The band gaps given here for 9 crystals that contain germanium were obtained by calculation, using HSE06@PBE as implemented in GPAW. Before these calculations, all structures were relaxed with a different method, PBE. The mean atomic mass needs no calculation. It is given by the formula of each crystal.

| crystal | mean atomic mass (u) | band gap (eV) |
|---|---|---|
| Si5Ge2C (I-4) | 37 | 0.839 |
| Si2GeSnO8 (P2/m) | 31 | 4.020 |
| CaGe2O5 (P-1) | 33 | 4.127 |
| Ge2SnN4 (Imma) | 46 | 1.535 |
| CsGeI2Br (C2) | 108 | 2.125 |
| HfSiGeSe6 (P2) | 84 | 1.481 |
| GeSnSe2 (Cm) | 87 | 0.273 |
| Si3Ge2O10 (C2) | 26 | 6.325 |
| MgSi2GeO7 (C2) | 24 | 5.575 |

The band gap ranges from 0.273 eV for GeSnSe2 to 6.325 eV for Si3Ge2O10. Looking at the mean atomic mass and the band gap side by side, one tends to fall as the other rises. Not every pair follows the trend. CsGeI2Br, whose mean atomic mass is higher than that of Si5Ge2C (108 u versus 37 u), has a band gap of 2.125 eV, which is larger than the 0.839 eV found for Si5Ge2C. If the table is split into the 4 crystals that contain oxygen and the rest, the mean band gap is 5.012 eV for the first group and 1.251 eV for the second.